Runs with LDA in VASP give the mean nearest-neighbour distance, minimum direct gap and density of 10 crystals that contain zirconium shown below. Unlike the other values, the mean atomic mass follows directly from the formula.

| crystal | mean nearest-neighbour distance (Å) | minimum direct gap (eV) | density (g/cm³) | mean atomic mass (u) |
|---|---|---|---|---|
| ZrHfGe2O8 (I-4m2) | 1.7996 | 4.1 | 6.6 | 45.2 |
| SrZr2PbO6 (Amm2) | 2.1091 | 3.7 | 6.8 | 57.3 |
| SrZrAl2O6 (R32) | 1.9406 | 3.6 | 5.5 | 32.9 |
| Zr2SiN4 (Pm) | 1.8810 | 2.1 | 4.4 | 38.1 |
| ZrGeO3 (cubic perovskite) | 2.2007 | 1.8 | 5.2 | 42.4 |
| KZr2BiO6 (Fm-3m) | 2.2155 | 0.9 | 6.4 | 52.7 |
| ZrPbN2 (P3m1) | 2.1161 | 0.9 | 7.0 | 81.6 |
| ZrS2 (P2_1/c) | 2.5068 | 0.8 | 4.4 | 51.8 |
| Zr3N4 (Fd-3m) | 2.1130 | 0.6 | 5.9 | 47.1 |
| ZrSnS4 (Imma) | 2.5354 | 0.2 | 4.2 | 56.4 |

As a rule, where the mean nearest-neighbour distance is larger, the minimum direct gap is smaller. Not every pair follows the rule. The mean nearest-neighbour distance of KZr2BiO6 is larger than that of Zr3N4, 2.2155 Å against 2.1130 Å, yet its minimum direct gap, 0.9 eV, is larger than that of Zr3N4, 0.6 eV. The crystals SrZr2PbO6 and Zr3N4 have nearly the same mean nearest-neighbour distance, 2.1091 Å and 2.1130 Å, but clearly different minimum direct gaps, 3.7 eV and 0.6 eV.